# Layer spacing, density of states near the Fermi level, energy above the bulk and mean nearest-neighbour distance of sheets that contain selenium

For this exercise we computed the layer spacing, density of states near the Fermi level, energy above the bulk and mean nearest-neighbour distance of 8 sheets that contain selenium with r2SCAN+rVV10, using the unnamed plane-wave code, and collected the results in the following table.

```
crystal       layer spacing (Å)  DOS within 0.2 eV of the Fermi level (states/eV per atom)  energy above the bulk (J/m²)  mean nearest-neighbour distance (Å)
TaSn2SeS5                5.9829                                                      0.195                         0.278                               2.4878
ScNb2InSe4S4             5.9881                                                      0.118                         0.333                               2.4979
TaSnSe4                  6.1106                                                      0.393                         0.326                               2.6053
Ti2TaSe6                 6.1713                                                      0.415                         0.369                               2.5537
Hf3SnSe8                 6.2689                                                      0.077                         0.296                               2.6773
TaMoSe4                  6.4143                                                      0.521                         0.424                               2.5506
TiNbSe                   9.8660                                                      0.573                         0.532                               2.6537
SnPbTeSe2               10.1461                                                      0.292                         0.388                               2.8395
```

The density of states near the Fermi level ranges from 0.077 states/eV per atom for Hf3SnSe8 up to 0.573 states/eV per atom for TiNbSe. There is a general tendency in the table for the energy above the bulk to increase as the density of states near the Fermi level increases. Not every pair follows the trend. Compare TaSn2SeS5 and ScNb2InSe4S4: the density of states near the Fermi level is 0.195 states/eV per atom for TaSn2SeS5 and 0.118 states/eV per atom for ScNb2InSe4S4, while the energy above the bulk is 0.278 J/m² and 0.333 J/m², so here the energy above the bulk is lower for the crystal whose density of states near the Fermi level is higher. If we split the table into the 4 crystals that contain tin and the remaining ones, the mean density of states near the Fermi level is 0.239 states/eV per atom for the first group and 0.407 states/eV per atom for the second.